We calculated the mean nearest-neighbour distance, refractive index, effective hole mass and density of 14 crystals that contain bromine with PBEsol in Quantum ESPRESSO and list the results below.

| crystal | mean nearest-neighbour distance (Å) | long-wavelength refractive index | hole mass (mₑ) | density (g/cm³) |
|---|---|---|---|---|
| RbBr (rock salt) | 3.421 | 1.6 | 1.34 | 3.43 |
| Rb4IBr3 (Pm-3m) | 3.488 | 1.6 | 1.18 | 3.47 |
| Na2BrCl (P4/mmm) | 2.891 | 1.7 | 1.08 | 2.77 |
| K3LiBr4 (Pm-3m) | 3.174 | 1.7 | 1.14 | 2.88 |
| Cs2BrF (Heusler) | 3.466 | 1.7 | 2.09 | 4.73 |
| NaBr (rock salt) | 2.965 | 1.7 | 0.96 | 3.28 |
| Na3LiBr4 (Pm-3m) | 2.914 | 1.7 | 0.93 | 3.32 |
| Na4IBr3 (Pm-3m) | 3.037 | 1.8 | 0.88 | 3.40 |
| Cs2BrCl (P4/mmm) | 3.600 | 1.8 | 1.02 | 4.41 |
| Ba2BrClF2 (P4mm) | 2.853 | 1.8 | 1.24 | 5.00 |
| NaLi3Br4 (Pm-3m) | 2.786 | 1.8 | 0.87 | 3.49 |
| Sr3AsBr3 (Pm-3m) | 3.089 | 2.2 | 0.34 | 4.07 |
| PbBr2 (rutile) | 2.998 | 2.3 | 0.99 | 5.44 |
| Hg2IBr (I4mm) | 2.627 | 2.8 | 0.63 | 7.86 |

Cs2BrF has the largest effective hole mass in the table, at 2.09 mₑ, and Sr3AsBr3 the smallest, at 0.34 mₑ. Crystals with a larger effective hole mass tend to have a lower refractive index.

Ba2BrClF2 is an exception: its effective hole mass is larger than that of NaBr (1.24 mₑ against 0.96 mₑ), yet its refractive index is higher (1.8 against 1.7). Another counterexample concerns PbBr2 and NaLi3Br4. Although PbBr2 has the larger effective hole mass of the two (0.99 mₑ versus 0.87 mₑ), its refractive index is higher (2.3 versus 1.8).